Listed below are 8 point defects in crystals that contain zirconium with their outward shift of the neighbours, defect formation energy and maximum shift of a host atom. All values were computed with LDA using VASP 6.6.1.

```
crystal,crystal structure,defect,mean outward shift of neighbours (Å),defect formation energy (eV),max. shift of a host atom (Å)
Zr3NbO8,Pmm2,"Zr vacancy (site 2 of 2), cell of 23 atoms",0.2,9.06,1.168
ZrHfNi2Sn2,R3m,"Zr-on-Ni antisite (next to 1 Hf, 4 Sn and 3 Zr), cell of 24 atoms",0.2,6.19,0.210
ZrPbBi2O6,R3,"Pb-on-Bi antisite (site 2 of 2), cell of 30 atoms",0.1,0.81,0.264
ZrN,NiAs type,"N vacancy, cell of 35 atoms",0.0,4.07,0.080
ZrHfO4,P2_1/c,"O vacancy (next to 2 Hf and 1 Zr), cell of 35 atoms",0.0,7.53,0.119
ZrHfTa2Si4,Pmm2,"Ta-on-Zr antisite, cell of 32 atoms",0.0,0.35,0.061
ZrTaC2,R-3m,"Ta-on-Zr antisite, cell of 28 atoms",0.0,0.76,0.048
ZrBeSi,Cmcm,"Be-on-Si antisite, +0.75% biaxial strain in the (10-10) plane, cell of 24 atoms",-0.1,1.67,0.073
```

Crystals with a larger maximum shift of a host atom tend to have a larger outward shift of the neighbours as well. The Be-on-Si antisite in ZrBeSi and the Ta-on-Zr antisite in ZrTaC2 depart from this. The Be-on-Si antisite in ZrBeSi has the larger maximum shift of a host atom (0.073 Å against 0.048 Å), yet its outward shift of the neighbours is smaller (-0.1 Å against 0.0 Å). The defects carry no charge. Atoms removed or added are exchanged with the pure elements.